## Table of distance to the site's neighbours and change in volume per atom for tin-doped crystals

The table below lists the distance to the site's neighbours and change in volume per atom of 7 tin-doped crystals, all calculated with PBEsol in Quantum ESPRESSO 7.5.

| crystal | crystal structure | defect | mean distance to neighbours (Å) | change in volume (%) |
|---|---|---|---|---|
| GaIn2BiP2 | P3m1 | Sn-doped, cell of 24 atoms | 2.65 | -1.00 |
| YSc4N5 | C2/m | Sn-doped, cell of 30 atoms | 2.26 | 0.17 |
| AlInO3 | R3c | Sn-doped, cell of 40 atoms | 2.19 | 0.67 |
| In6As5N | P31m | Sn-doped, cell of 36 atoms | 2.16 | 0.48 |
| GaIn3O6 | R3 | Sn-doped, cell of 40 atoms | 2.12 | 0.90 |
| GaN | zinc blende | Sn-doped, cell of 32 atoms | 2.09 | 3.01 |
| CuCrO2 | C2/m | Sn-doped, cell of 32 atoms | 2.09 | 4.06 |

Sn-doped CuCrO2 has the largest change in volume per atom in the table, at 4.06 %, and Sn-doped GaIn2BiP2 has the smallest change in volume per atom, at -1.00 %. On the whole, the change in volume per atom falls as the distance to the site's neighbours rises.

The trend does not hold for Sn-doped AlInO3 and Sn-doped In6As5N. Although the distance to the site's neighbours of Sn-doped AlInO3 is larger (2.19 Å versus 2.16 Å), its change in volume per atom (0.67 %) is larger than that of Sn-doped In6As5N (0.48 %). Averaged over the 4 crystals that contain indium, the change in volume per atom is 0.26 %. For the remaining crystals it is 2.41 %.